**Effective hole mass, band gap and formation energy for crystals of space group Fm-3m that contain chlorine**

This table holds effective hole mass, band gap and formation energy of 10 crystals of space group Fm-3m that contain chlorine. None of it is measured. I calculated everything with r2SCAN in VASP.

```
crystal,hole mass (mₑ),band gap (eV),formation energy (eV/atom)
TiSnCl6,0.333,1.72,-1.43
Rb2AgSbCl6,0.387,1.57,-1.46
K3BiCl6,1.638,4.49,-1.74
Rb2KAsCl6,1.646,3.73,-1.65
Cs2NaSbCl6,2.211,3.40,-1.79
Cs2TeCl6,2.271,2.90,-1.52
K2PtCl6,2.471,2.02,-1.44
Rb2PtCl6,2.756,2.11,-1.48
K3MoCl6,2.819,2.45,-1.79
Cs2PtCl6,3.585,2.27,-1.51
```

K2PtCl6 -1.44 eV/atom, Rb2PtCl6 -1.48 eV/atom, Cs2PtCl6 -1.51 eV/atom: one element moves down the periodic table, and the formation energy goes down at each step. The band gap and the formation energy tend to move in opposite directions here.

Rb2KAsCl6 and K3MoCl6 go against this. Rb2KAsCl6 has the larger band gap (3.73 eV against 2.45 eV), yet its formation energy is higher: -1.65 eV/atom against -1.79 eV/atom. 3 crystals contain platinum. Their formation energy averages -1.48 eV/atom, against -1.63 eV/atom for the remaining ones. Some of these crystals exist only on paper. Whether all of them can be made is not something these calculations show.